The table lists density of states near the Fermi level and Fermi velocity for 9 crystals of two elements, calculated with PW91 in FLEUR. The calculations used structures previously relaxed with PBE. The mean atomic mass is not a calculated result. It follows from the chemical formula.

```json
[
  {"crystal": "Pd2Pt", "structure": "I4/mmm", "DOS within 0.2 eV of the Fermi level (states/eV per atom)": 2.083, "mean atomic mass (u)": 135.97, "mean Fermi velocity (×10⁵ m/s)": 2.872},
  {"crystal": "TiW", "structure": "Cmme", "DOS within 0.2 eV of the Fermi level (states/eV per atom)": 1.397, "mean atomic mass (u)": 115.85, "mean Fermi velocity (×10⁵ m/s)": 2.892},
  {"crystal": "TaRu", "structure": "CsCl type", "DOS within 0.2 eV of the Fermi level (states/eV per atom)": 1.559, "mean atomic mass (u)": 141.01, "mean Fermi velocity (×10⁵ m/s)": 3.022},
  {"crystal": "Cu3Rh", "structure": "R-3m", "DOS within 0.2 eV of the Fermi level (states/eV per atom)": 0.690, "mean atomic mass (u)": 73.39, "mean Fermi velocity (×10⁵ m/s)": 4.191},
  {"crystal": "FePd2", "structure": "P-3m1", "DOS within 0.2 eV of the Fermi level (states/eV per atom)": 0.795, "mean atomic mass (u)": 89.56, "mean Fermi velocity (×10⁵ m/s)": 4.255},
  {"crystal": "HfN", "structure": "NiAs type", "DOS within 0.2 eV of the Fermi level (states/eV per atom)": 0.263, "mean atomic mass (u)": 96.25, "mean Fermi velocity (×10⁵ m/s)": 4.942},
  {"crystal": "CaAg", "structure": "Cmcm", "DOS within 0.2 eV of the Fermi level (states/eV per atom)": 0.581, "mean atomic mass (u)": 73.97, "mean Fermi velocity (×10⁵ m/s)": 5.326},
  {"crystal": "CdSb", "structure": "NiAs type", "DOS within 0.2 eV of the Fermi level (states/eV per atom)": 0.504, "mean atomic mass (u)": 117.09, "mean Fermi velocity (×10⁵ m/s)": 9.515},
  {"crystal": "CdSb", "structure": "Pmmm", "DOS within 0.2 eV of the Fermi level (states/eV per atom)": 0.518, "mean atomic mass (u)": 117.09, "mean Fermi velocity (×10⁵ m/s)": 11.701}
]
```

Crystals with a higher Fermi velocity tend to have a lower density of states near the Fermi level. Against the trend, CdSb (Pmmm), although its Fermi velocity (11.701 ×10⁵ m/s) is higher than that of HfN (4.942 ×10⁵ m/s), has a density of states near the Fermi level of 0.518 states/eV per atom, which is higher than the 0.263 states/eV per atom of HfN. Across the table, the density of states near the Fermi level ranges from 0.263 states/eV per atom for HfN to 2.083 states/eV per atom for Pd2Pt.